The table covers 16 point defects in crystals that contain sulfur. Its columns give the distance to the site's neighbours and change in volume per atom. Every value comes from a calculation with vdW-DF-cx in SIESTA.

| crystal | crystal structure | defect | mean distance to neighbours (Å) | change in volume (%) |
|---|---|---|---|---|
| ZnCd3S4 | P-43m | Al-doped, cell of 32 atoms | 2.32 | 1.263 |
| TaS2 | CdI2 type | 11.1% Bi | 2.68 | 5.053 |
| Al4Se3S | R3m | Ga-doped, cell of 32 atoms | 2.51 | -0.065 |
| Zn3HgS4 | P3m1 | 5.56% Au | 2.48 | 0.312 |
| NbWSe2S2 | P3m1 | 12.5% Cl | 2.55 | -0.517 |
| Li3NbS4 | P-43m | 8.33% Ga | 2.63 | 3.231 |
| CdS | wurtzite | Br-doped, cell of 36 atoms | 2.84 | 2.431 |
| HfS2 | CdI2 type | Cl-doped, cell of 27 atoms | 2.67 | -0.233 |
| Zn2SeS | P3m1 | 16.7% Al | 2.40 | 1.791 |
| CrMoS4 | P-6m2 | 25% As | 2.57 | 3.488 |
| Pt5Se8S2 | P-3m1 | 12.5% Sb | 2.66 | 0.826 |
| Zn4CdSe2S3 | R3m | P-doped, cell of 30 atoms | 2.31 | -1.084 |
| SnSeS | P3m1 | 12.5% Sb | 2.78 | 0.201 |
| GaAgSO | Pmm2 | 12.5% Cl | 2.66 | 1.070 |
| TaMoS4 | P-6m2 | Nb-doped, cell of 24 atoms | 2.46 | 1.259 |
| HfSeS | P3m1 | 25% Ga, +1% biaxial strain in the (0001) plane | 2.60 | -1.342 |

In change in volume per atom, TaS2 with 11.1% Bi leads the table with 5.053 %. HfSeS with 25% Ga comes last with -1.342 %. The change in volume per atom and the distance to the site's neighbours are not clearly related here.